# Calculated ionisation energy, band gap, electron affinity and mean nearest-neighbour distance of films with (110) faces

In what follows, 11 films with (110) faces are compared by their ionisation energy, band gap, electron affinity and mean nearest-neighbour distance, all calculated with PBE in GPAW.

| crystal | crystal structure | film | ionisation energy (eV) | band gap (eV) | electron affinity (eV) | mean nearest-neighbour distance (Å) |
|---|---|---|---|---|---|---|
| SrCa2BiP(110) | – | 9 Å, Bi at the surface | 3.6 | 0.20 | 3.37 | 2.9280 |
| AlBAs2(110) | C2/m | 3.5 Å | 4.8 | 0.28 | 4.57 | 2.0168 |
| ZnGeP2(110) | I-42d | 5.8 Å | 5.4 | 0.33 | 5.09 | 2.3212 |
| Ga5Bi2Sb3(110) | – | 11 Å, Bi at the surface | 4.1 | 0.34 | 3.80 | 2.6853 |
| Pb2SeS(110) | P4/mmm | 6.1 Å | 4.4 | 1.43 | 3.01 | 2.7407 |
| ZnSe(110) | zinc blende | 16.2 Å | 5.7 | 1.54 | 4.15 | 2.4503 |
| LiInTe2(110) | I-42d | 13.8 Å | 5.6 | 1.61 | 3.99 | 2.7616 |
| ZnS(110) | zinc blende | 11.6 Å | 6.1 | 2.29 | 3.79 | 2.3124 |
| CsRb2I3(110) | – | 10 Å, Rb at the surface | 5.1 | 3.00 | 2.06 | 3.9071 |
| ZnF2(110) | rutile | 10.2 Å | 8.1 | 3.04 | 5.10 | 2.0142 |
| RbNaICl(110) | P4mm | 9.7 Å | 5.7 | 3.85 | 1.87 | 2.9530 |

Between RbNaICl(110) and ZnF2(110) lies the full spread in electron affinity, from 1.87 eV to 5.10 eV. Crystals with a larger electron affinity mostly have a smaller mean nearest-neighbour distance. For ZnSe(110), the electron affinity of 4.15 eV exceeds the 3.79 eV of ZnS(110), yet its mean nearest-neighbour distance is larger, 2.4503 Å against 2.3124 Å, contrary to the trend. The 4 crystals that contain zinc have a mean electron affinity of 4.53 eV, the others one of 3.24 eV.